A look at mean nearest-neighbour distance, density and density of states near the Fermi level in crystals that contain mercury

The following table brings together 11 crystals that contain mercury, with mean nearest-neighbour distance, density and density of states near the Fermi level for each, as calculated with PBE in the program VASP.

\begin{tabular}{lrrrr}
\hline
crystal & structure & mean nearest-neighbour distance (Å) & density (g/cm³) & DOS within 0.2 eV of the Fermi level (states/eV per atom) \\
\hline
CdHg2 & I4/mmm & 3.21 & 10.87 & 0.3 \\
NaHg2 & P6/mmm & 3.11 & 9.06 & 0.3 \\
PrHg2 & P6/mmm & 3.10 & 11.65 & 1.9 \\
HgSn2Te2Se & P-3m1 & 3.08 & 7.18 & 0.4 \\
Hg3Sb2 & Pn-3m & 3.00 & 8.48 & 0.5 \\
Hg3PbTe2Se2 & R3m & 2.99 & 9.03 & 0.4 \\
Hg2BiBr & R3m & 2.93 & 7.14 & 0.2 \\
TiHgPt2 & Heusler & 2.81 & 15.58 & 0.7 \\
CoCuHg2 & P4/mmm & 2.77 & 13.29 & 1.1 \\
Cd3Hg3P4 & P-42m & 2.73 & 7.00 & 0.3 \\
Ni3HgC & Pm-3m & 2.10 & 11.02 & 0.8 \\
\hline
\end{tabular}

Cd3Hg3P4 has the lowest density in the table (7.00 g/cm³), and TiHgPt2 the highest (15.58 g/cm³). As a rule, crystals with a higher density of states near the Fermi level here also have a higher density, though the pattern is not without exceptions. The comparison between Hg3Sb2 and CdHg2 breaks the pattern. The density of states near the Fermi level is 0.5 states/eV per atom for Hg3Sb2 and 0.3 states/eV per atom for CdHg2, but the density of Hg3Sb2, 8.48 g/cm³, is lower than the 10.87 g/cm³ found for CdHg2. Another counterexample comes from HgSn2Te2Se and NaHg2. Although HgSn2Te2Se has a higher density of states near the Fermi level (0.4 states/eV per atom versus 0.3 states/eV per atom), its density is lower than that of NaHg2, at 7.18 g/cm³ against 9.06 g/cm³.